# Calculated change in volume per atom and distance to the site's neighbours of point defects in crystals that contain silicon

For 20 point defects in crystals that contain silicon, the change in volume per atom and distance to the site's neighbours were calculated with PBE, using Quantum ESPRESSO, and are collected in the following table.

| crystal | crystal structure | defect | change in volume (%) | mean distance to neighbours (Å) |
|---|---|---|---|---|
| SiGeO4 | Cmmm | 25% Sb | 8.961 | 2.06 |
| SiO2 | P3_121 | 16.7% Al | 7.062 | 1.75 |
| Co2NiSi6 | P-3m1 | 16.7% Ge | 3.002 | 2.59 |
| SiC | R3m | 14.3% B | 2.896 | 2.02 |
| Ta2Si3C5 | P3m1 | 20% B | 2.796 | 2.10 |
| Hf3Si3N8 | R3 | 12.5% C | 2.258 | 1.91 |
| WMoSi2Ge2 | Amm2 | 25% Hf | 2.183 | 2.75 |
| HfNi2Si2 | I4/mmm | 25% Ga, −1.6% biaxial strain in the (001) plane | 1.834 | 2.34 |
| Si13Ge | R3m | 7.69% Ga | 1.310 | 2.45 |
| HfTiSi2 | Pmc2_1 | 12.5% Zr | 1.079 | 2.76 |
| Pt3IrSi2Ge2 | Pm | 25% As | 0.825 | 2.72 |
| TiPtSi | half-Heusler | Au-doped, cell of 24 atoms | 0.796 | 2.60 |
| PdPtSi2 | Cc | 12.5% Ga | 0.678 | 2.66 |
| ZnSiN2 | R3m | Ga-doped, −1.6% biaxial strain in the (0001) plane, cell of 28 atoms | 0.579 | 1.85 |
| Si3Ge7 | R3m | 11.1% Mn | 0.280 | 2.44 |
| BaSi2 | Pnma | As-doped, cell of 24 atoms | -0.365 | 2.50 |
| Si3Ge | Pm | P-doped, cell of 24 atoms | -0.737 | 2.39 |
| Si4Ge3C | P-43m | P-doped, cell of 32 atoms | -0.901 | 2.33 |
| Si4Sn3 | R3m | 16.7% Al | -3.076 | 2.49 |
| Si7GeSn2 | Cm | 14.3% B | -8.350 | 2.19 |

The largest distance to the site's neighbours in the table is found for HfTiSi2 with 12.5% Zr (2.76 Å), and the smallest for SiO2 with 16.7% Al (1.75 Å). No clear relation between the distance to the site's neighbours and the change in volume per atom can be seen in this table.